Calculated mean nearest-neighbour distance and formation energy for crystals of space group P-62m

For 12 crystals of space group P-62m, the mean nearest-neighbour distance and formation energy given below were calculated with PBE using SIESTA.

| crystal | mean nearest-neighbour distance (Å) | formation energy (eV/atom) |
|---|---|---|
| Lu3Te3N | 2.5500 | -1.2778 |
| Ta6Si2B | 2.5589 | -0.4634 |
| LaRhSb | 2.9627 | -0.9298 |
| LiYSi | 2.7934 | -0.6389 |
| Sc6FeSb2 | 2.8334 | -0.5776 |
| LaRhSn | 2.9478 | -0.8483 |
| Mg10CdPb | 3.1524 | -0.0357 |
| CaAgAs | 2.8612 | -0.8347 |
| TiO | 2.0244 | -2.6289 |
| LiMg10Pb | 3.1646 | -0.0249 |
| Ta2NbN3 | 2.0898 | -1.4039 |
| Y3Te3N | 2.5911 | -1.4803 |

The mean nearest-neighbour distance ranges from 2.0244 Å for TiO to 3.1646 Å for LiMg10Pb. The formation energy and the mean nearest-neighbour distance tend to rise together: a higher formation energy usually means a larger mean nearest-neighbour distance. For Ta6Si2B and LaRhSb, the formation energy is -0.4634 eV/atom and -0.9298 eV/atom, and the mean nearest-neighbour distance is 2.5589 Å and 2.9627 Å. Here the crystal with the higher formation energy has the smaller mean nearest-neighbour distance, against the tendency.